## Maximum zone-centre phonon frequency without LO shift and maximum atomic spin moment of crystals that contain nitrogen

Data: maximum zone-centre phonon frequency without LO shift and maximum atomic spin moment of 8 crystals that contain nitrogen, each value calculated in VASP with PBEsol.

```
crystal    structure  max. phonon at Γ, no LO shift (cm⁻¹)  max. spin moment of an atom (μB)
TiV2CN2        P-6m2                                   699                              0.47
ZrTiN2         P-6m2                                   680                              0.32
GaFe3N         Pm-3m                                   600                              1.58
TiCr3N4        Pm-3m                                   545                              2.32
NbCrN2        P4/mmm                                   541                              2.35
GdN      zinc blende                                   418                              6.79
Gd3InN         Pm-3m                                   369                              6.86
PrN        rock salt                                   264                              1.68
```

The largest maximum atomic spin moment belongs to Gd3InN (6.86 μB), the smallest maximum atomic spin moment to ZrTiN2 (0.32 μB). In most cases, a crystal whose maximum atomic spin moment is larger has a lower maximum zone-centre phonon frequency without LO shift. An exception: NbCrN2, with a larger maximum atomic spin moment than PrN (2.35 μB against 1.68 μB), has a maximum zone-centre phonon frequency without LO shift of 541 cm⁻¹, which is higher than the 264 cm⁻¹ of PrN.